### Young's modulus, elastic constant C13 and Debye temperature in crystals of space group P6/mmm

Here we compare Young's modulus, elastic constant C13 and Debye temperature for 10 crystals of space group P6/mmm. The values come from calculations with MACE-MPA-0, run in MACE. One column is different. The mean atomic mass comes from the formula, not from the calculations.

| crystal | Young's modulus (GPa) | C13 (GPa) | mean atomic mass (u) | elastic Debye temperature (K) |
|---|---|---|---|---|
| BaPb5 | 30.11 | 11 | 195.55 | 112.2 |
| BaGe5 | 54.11 | 22 | 83.41 | 217.3 |
| MgGa6Fe6 | 153.09 | 39 | 59.82 | 400.7 |
| MnIrGe2 | 175.34 | 69 | 98.10 | 342.0 |
| RhPb | 107.32 | 79 | 155.06 | 220.0 |
| GaIr3Ge2 | 192.22 | 109 | 131.94 | 307.8 |
| NbCo6Si6 | 273.91 | 118 | 47.31 | 583.6 |
| TaCu2 | 180.79 | 131 | 102.68 | 325.8 |
| TaB2 | 508.93 | 154 | 67.52 | 665.8 |
| GdRu3Si2 | 164.70 | 158 | 86.11 | 349.4 |

Of all the crystals here, GdRu3Si2 has the highest elastic constant C13. Its value is 158 GPa. The lowest elastic constant C13 is that of BaPb5, 11 GPa. In most cases, the Young's modulus is higher when the elastic constant C13 is higher. This is a tendency, not a law. Take GdRu3Si2 and GaIr3Ge2. GdRu3Si2 has the higher elastic constant C13, 158 GPa against 109 GPa. But its Young's modulus is lower, 164.70 GPa against 192.22 GPa.